Films with (001) faces and their ionisation energy, surface energy and band gap

The following table gives the ionisation energy, surface energy and band gap of 7 films with (001) faces, as calculated with PBEsol in GPAW.

| crystal | crystal structure | film | ionisation energy (eV) | surface energy (J/m²) | band gap (eV) |
|---|---|---|---|---|---|
| SrO(001) | rock salt | 7.7 Å | 3.7 | 0.59 | 2.5 |
| KVSe2(001) | C2/c | 7.8 Å | 4.1 | 0.75 | 0.3 |
| GeTe(001) | rock salt | 6.4 Å | 4.7 | 0.45 | 0.4 |
| AgAsO2(001) | C2 | 18.9 Å | 5.2 | 0.33 | 2.2 |
| SnF2(001) | P4_12_12 | 10.3 Å | 5.5 | 0.18 | 2.8 |
| TiO2(001) | P2_1/c | 9.9 Å | 7.7 | 0.97 | 2.8 |
| ZnWO4(001) | P2/c | 9.9 Å | 7.8 | 1.06 | 2.9 |

In most cases, a higher ionisation energy was accompanied by a larger band gap. A comparison of GeTe(001) and SrO(001) gave a contrary result: GeTe(001) had a higher ionisation energy (4.7 eV, against 3.7 eV for SrO(001)), but its band gap was smaller (0.4 eV, against 2.5 eV). Separating the 4 crystals that contain oxygen from the others gave a mean band gap of 2.6 eV for the former and 1.2 eV for the latter. Of the crystals in the table, ZnWO4(001) had the largest band gap, at 2.9 eV, and KVSe2(001) the smallest, at 0.3 eV.